For 12 point defects in crystals that contain silicon, we calculated the substitution energy and change in volume per atom with PET-OMat-S, using UPET 0.3.1. The results are collected in the table below.

| crystal | crystal structure | defect | substitution energy (eV) | change in volume (%) |
|---|---|---|---|---|
| SiO2 | P3_221 | Yb-doped, cell of 27 atoms | 1.18 | 7.58 |
| LuRu2Si2 | I4/mmm | In-doped, cell of 25 atoms | 2.75 | 2.95 |
| WSi2 | I4/mmm | Nb-doped, cell of 48 atoms | 2.08 | 1.30 |
| V5Si3 | P6_3/mcm | W-doped, cell of 32 atoms | 0.98 | 0.97 |
| ZrTi2PdSi4 | Pm | Au-doped, cell of 32 atoms | 1.34 | 0.90 |
| V6GaSi | Pm-3 | As-doped, cell of 32 atoms | 0.09 | 0.35 |
| Si5Ge | C2/m | As-doped, cell of 24 atoms | 0.29 | -0.06 |
| Si4GeSn | Cm | P-doped, cell of 36 atoms | -0.09 | -0.15 |
| ZnSiO3 | R32 | Cu-doped, cell of 40 atoms | 2.12 | -0.21 |
| TiNiSi2 | P4/mmm | V-doped, cell of 32 atoms | 0.65 | -0.79 |
| SiC | zinc blende | N-doped, cell of 32 atoms | -1.26 | -0.91 |
| ZnCdSiGeO6 | R3 | Al-doped, cell of 40 atoms | -2.30 | -3.54 |

Of all the entries, In-doped LuRu2Si2 reaches the highest substitution energy (2.75 eV), while Al-doped ZnCdSiGeO6 has the lowest substitution energy (-2.30 eV). Crystals with a larger change in volume per atom tend to have a higher substitution energy as well, though not necessarily without exceptions. Compare W-doped V5Si3 and Cu-doped ZnSiO3. W-doped V5Si3 has the larger change in volume per atom, 0.97 % against -0.21 %, yet the substitution energy of W-doped V5Si3, at 0.98 eV, is lower than the 2.12 eV of Cu-doped ZnSiO3. Another case runs against the tendency as well. Although the change in volume per atom of Yb-doped SiO2 (7.58 %) is larger than that of Nb-doped WSi2 (1.30 %), the substitution energy of Yb-doped SiO2 is lower than that of Nb-doped WSi2, with 1.18 eV against 2.08 eV. Splitting the table, we find a mean substitution energy of -0.70 eV for the 3 crystals that contain germanium and of 1.10 eV for all others. Defect energies are for neutral defects, with atoms exchanged with the pure elements.